Table of density of states near the Fermi level, maximum atomic spin moment and volume per atom for crystals of space group P2/m that contain copper

The values in the table are computed ones: the density of states near the Fermi level, maximum atomic spin moment and volume per atom of 6 crystals of space group P2/m that contain copper, from PBEsol runs in GPAW.

\begin{tabular}{lrrr}
\hline
crystal & DOS within 0.2 eV of the Fermi level (states/eV per atom) & max. spin moment of an atom (μB) & volume per atom (Å³) \\
\hline
VCuCl2F & 0.41 & 2.5 & 17.343 \\
Al5CoCu3 & 0.45 & 0.6 & 15.210 \\
CoCuAg2 & 0.86 & 1.6 & 13.966 \\
NiCu & 0.96 & 0.5 & 10.861 \\
CoCuPt2 & 1.19 & 1.9 & 13.325 \\
CoNi2Cu & 1.31 & 1.6 & 10.670 \\
\hline
\end{tabular}

Most crystals with a larger volume per atom show a lower density of states near the Fermi level, but this holds as a tendency rather than a rule. Compare CoCuPt2 with NiCu. Although CoCuPt2 has a larger volume per atom (13.325 Å³ versus 10.861 Å³), its density of states near the Fermi level is higher (1.19 states/eV per atom versus 0.96 states/eV per atom). Among these crystals, VCuCl2F has the lowest density of states near the Fermi level, 0.41 states/eV per atom, while CoNi2Cu has the highest density of states near the Fermi level, 1.31 states/eV per atom.